The volume per atom and density shown below were computed for 10 crystals that contain germanium using PBE in VASP 6.6.1. Note that the mean atomic mass is determined by the composition, not by the calculations.

\begin{tabular}{lrrrr}
\hline
crystal & structure & volume per atom (Å³) & mean atomic mass (u) & density (g/cm³) \\
\hline
GeSnSe3 & cubic perovskite & 29.00 & 85.65 & 4.90 \\
LiGeN & R3m & 12.57 & 31.19 & 4.12 \\
Si3Ge2 & Cmmm & 23.38 & 45.90 & 3.26 \\
Si2Ge & P4\_2/mnm & 21.47 & 42.93 & 3.32 \\
TaGe4 & Pm-3m & 25.63 & 94.29 & 6.11 \\
SiGe & R-3m & 21.98 & 50.36 & 3.80 \\
GeAs & I4mm & 21.09 & 73.78 & 5.81 \\
Rb2Ge3 & I4\_132 & 33.79 & 77.77 & 3.82 \\
ZrHf2Ge3 & Cmcm & 18.60 & 111.02 & 9.91 \\
Si2Ge3 & Fd-3m & 28.12 & 54.81 & 3.24 \\
\hline
\end{tabular}

At one end of the range stands ZrHf2Ge3, with a density of 9.91 g/cm³, and at the other Si2Ge3, with 3.24 g/cm³. In most cases, a crystal with a higher mean atomic mass than another also has a higher density. Among the departures from this tendency is Si2Ge3. Its mean atomic mass of 54.81 u exceeds the 31.19 u of LiGeN, whereas its density (3.24 g/cm³) is lower than the 4.12 g/cm³ found for LiGeN. Density is the mean atomic mass divided by the volume per atom, so heavier atoms can be offset by a larger volume. This is what happens for Si2Ge3, whose volume per atom is 28.12 Å³, compared with 12.57 Å³ for LiGeN, making Si2Ge3 the less dense crystal.

With PBE, calculated volumes are usually a little too large, and the densities correspondingly a little too small.